The table lists the density and volume per atom of 8 crystals that contain hafnium, which we calculate with PET-OMat-S in UPET. We take the mean atomic mass from the formula, not from the calculations.

```
crystal     structure  density (g/cm³)  volume per atom (Å³)  mean atomic mass (u)
HfTa             Cmmm            14.94                19.972                   180
ZrHf2TiSi4       Pmmm             7.34                17.216                    76
Zr2HfTaFe8       P3m1             9.78                13.989                    82
SrCaHf2O6      P4/mmm             6.90                13.980                    58
HfRuN              Pm            12.15                13.370                    98
Li2HfF6         P-31m             4.97                11.379                    34
Hf3TiN4          Pmm2            11.83                11.218                    80
Hf3TiO8          Cmmm             9.35                10.532                    59
```

The mean atomic mass tends to rise with the density: where the density is higher, the mean atomic mass is mostly higher too. Hf3TiN4 and Zr2HfTaFe8 go against this tendency. The density of Hf3TiN4 is higher (11.83 g/cm³ against 9.78 g/cm³), yet its mean atomic mass is lower (80 u against 82 u). For Zr2HfTaFe8 the mean atomic mass is higher than for Hf3TiN4, yet the density is lower. This follows from the volume per atom, 13.989 Å³ against 11.218 Å³.

Calculations of this kind do not show whether all of these crystals can be made, and some exist only on paper.